Computed density and mean nearest-neighbour distance, crystals that contain sulfur

Entries: 11 crystals that contain sulfur. Columns: density and mean nearest-neighbour distance, as calculated with PBEsol in VASP. The mean atomic mass is not a calculated result. It follows from the formula.

| crystal | mean atomic mass (u) | density (g/cm³) | mean nearest-neighbour distance (Å) |
|---|---|---|---|
| CaTi2S4 (I4_1/amd) | 37.7 | 3.325 | 2.4471 |
| Y2Mn2S3O3 (P-4m2) | 43.2 | 4.603 | 2.1731 |
| Zn3Al3As2PS3 (Cm) | 46.2 | 3.710 | 2.3410 |
| CuBSeS (I2_12_12_1) | 46.3 | 5.093 | 2.0537 |
| MoPbS4 (Cmmm) | 71.9 | 5.134 | 2.4178 |
| Cd4SeS3 (Amm2) | 78.1 | 5.059 | 2.5386 |
| GaInBi2S6 (P-6m2) | 79.5 | 5.426 | 2.5384 |
| GaCuHg2S4 (I-42m) | 82.8 | 6.354 | 2.3541 |
| InPbS2 (P4/mmm) | 96.5 | 6.697 | 2.8788 |
| Sn5Te3S2 (I4/mmm) | 104.0 | 6.112 | 2.9059 |
| Pb4Se3S (Pmm2) | 137.2 | 8.205 | 2.9986 |

As a rule, though not without exceptions, a crystal with a higher mean atomic mass also has a higher density. Zn3Al3As2PS3 and Y2Mn2S3O3 run against this: Zn3Al3As2PS3 has the higher mean atomic mass (46.2 u against 43.2 u), yet its density is lower, 3.710 g/cm³ against 4.603 g/cm³. Zn3Al3As2PS3 is less dense than Y2Mn2S3O3 despite heavier atoms. The cause is the volume per atom, 20.668 Å³ for Zn3Al3As2PS3 and 15.579 Å³ for Y2Mn2S3O3, as density depends only on mass and volume per atom. The density ranges from 3.325 g/cm³ for CaTi2S4 to 8.205 g/cm³ for Pb4Se3S. Crystals that contain lead, 3 in all, show a mean density of 6.679 g/cm³. For the others the mean is 4.960 g/cm³.